In this round I calculated volume per atom and net spin moment per atom for 10 crystals of space group P-4m2 using VASP with PBE+U, and I list the values here.

\begin{tabular}{lrr}
\hline
crystal & volume per atom (Å³) & net moment per atom (μB) \\
\hline
MgMnTe2 & 34.2 & 0.00 \\
MgMnSe2 & 27.0 & 0.00 \\
Gd2Co3OsGe4 & 16.8 & 1.33 \\
K3NaCr2F12 & 15.8 & 0.22 \\
CsNa3Mn2F12 & 15.6 & 0.33 \\
KMn4O5F & 12.7 & 0.00 \\
V9Ag3O16 & 12.1 & 0.57 \\
Mn8ZnCo3O16 & 11.1 & 0.11 \\
MgZn3Fe8O16 & 11.1 & 0.00 \\
Cr3CdNi8O16 & 10.8 & 0.71 \\
\hline
\end{tabular}

Knowing the volume per atom of a crystal here tells me little about its net spin moment per atom. Among the crystals that contain manganese, 5 in all, the net spin moment per atom averages 0.09 μB, against 0.57 μB for the others.